# Density, minimum optical phonon frequency and longitudinal speed of sound of crystals that contain tin

Each row is one of 15 crystals that contain tin. The columns give the density, minimum optical phonon frequency and longitudinal speed of sound. These are calculated values (MACE-MPA-0, MACE).

<table>
<tr><th>crystal</th><th>density (g/cm³)</th><th>min. optical phonon at Γ (cm⁻¹)</th><th>longitudinal speed of sound (km/s)</th></tr>
<tr><td>SiGe2SnO8 (Pmmm)</td><td>5.79</td><td>111.6</td><td>8.0</td></tr>
<tr><td>Sr2RuSnO6 (Fm-3m)</td><td>6.11</td><td>-174.3</td><td>6.2</td></tr>
<tr><td>Cd4SiGeSn2O12 (R-3)</td><td>7.17</td><td>27.5</td><td>6.2</td></tr>
<tr><td>ZnSn2PbO6 (R3)</td><td>7.69</td><td>67.3</td><td>5.4</td></tr>
<tr><td>Cd2GeSn2O8 (C2/m)</td><td>5.94</td><td>31.9</td><td>5.2</td></tr>
<tr><td>CrCoSn2 (P2/m)</td><td>7.96</td><td>38.9</td><td>4.6</td></tr>
<tr><td>Ge4Sn (R3m)</td><td>5.31</td><td>37.0</td><td>4.4</td></tr>
<tr><td>Ni4SiSn3 (Pm)</td><td>8.16</td><td>83.0</td><td>4.2</td></tr>
<tr><td>Cu3Pd3Sn2 (P-6m2)</td><td>9.91</td><td>55.2</td><td>4.1</td></tr>
<tr><td>Cu3Ag3Sn2 (P-6m2)</td><td>9.14</td><td>49.2</td><td>3.4</td></tr>
<tr><td>GeSnPbC (P3m1)</td><td>7.45</td><td>33.9</td><td>3.3</td></tr>
<tr><td>GeSnTeS (R3m)</td><td>5.31</td><td>58.2</td><td>3.2</td></tr>
<tr><td>Hf3SnSe8 (P2)</td><td>6.94</td><td>32.2</td><td>3.2</td></tr>
<tr><td>Cu3AgAu2Sn2 (Amm2)</td><td>11.13</td><td>33.3</td><td>3.1</td></tr>
<tr><td>GeSn2Pb3 (Imm2)</td><td>7.03</td><td>25.1</td><td>2.3</td></tr>
</table>

Sr2RuSnO6 has the lowest minimum optical phonon frequency of all entries. SiGe2SnO8 has the highest minimum optical phonon frequency. In this table, minimum optical phonon frequency and longitudinal speed of sound show no clear relation. Negative entries in the phonon table are imaginary frequencies. If one appears, the structure is not stable as given. Keep in mind that some of these crystals exist only on paper. Calculations like these cannot tell whether all of them can be made.